The table lists the maximum gap near the Fermi level and defect formation energy of 15 point defects in crystals that contain germanium. All values were calculated with PBEsol in GPAW.

```
crystal      crystal structure                                             defect  max. gap near the Fermi level (eV)  defect formation energy (eV)
Si5Ge                    I-4m2                Si-on-Ge antisite, cell of 30 atoms                                 0.5                           0.0
GeC                          –                Ge vacancy, sheet, cell of 31 atoms                                 0.9                           9.8
SiGeN2O                     Cm                Ge-on-Si antisite, cell of 30 atoms                                 3.6                           2.8
Si7Ge3                    Imm2  Si-on-Ge antisite (site 1 of 2), cell of 30 atoms                                 0.5                           0.0
SiGe2                     Imma                Ge-on-Si antisite, cell of 30 atoms                                 0.4                           0.0
Zn4SiGeO8                  I-4         O vacancy (next to 1 Si), cell of 27 atoms                                 2.4                           4.9
Mg4SiGeO8                 P3m1  Si-on-Mg antisite (site 2 of 2), cell of 28 atoms                                 1.8                           5.1
SiGe2Sn3N8                  Pm                  Sn interstitial, cell of 29 atoms                                 1.1                           2.2
ZnGeP2                   I-42d                       Ge vacancy, cell of 31 atoms                                 0.7                           4.1
SiGe5N8                     Pm  Si-on-Ge antisite (site 4 of 5), cell of 28 atoms                                 2.6                          -2.3
SiGeO4                    Pmmm  Si-on-Ge antisite (site 2 of 2), cell of 36 atoms                                 3.0                          -3.1
SiGe                        Cm                  Li interstitial, cell of 33 atoms                                 0.4                           0.2
Cs2Ge2I3Br3                 Cm                  Br interstitial, cell of 31 atoms                                 0.9                           0.3
TiGeO4                   F-43m                Ti-on-Ge antisite, cell of 24 atoms                                 3.9                          -4.2
Ge3N4                    I-43d                   N interstitial, cell of 29 atoms                                 0.4                           4.2
```

In this table, the defect formation energy and the maximum gap near the Fermi level show no clear relation. The Ge vacancy in GeC has the highest defect formation energy in the table, at 9.8 eV. The Ti-on-Ge antisite in TiGeO4 has the lowest, at -4.2 eV.

These defects are uncharged. Their energies refer to atoms exchanged with the pure elements.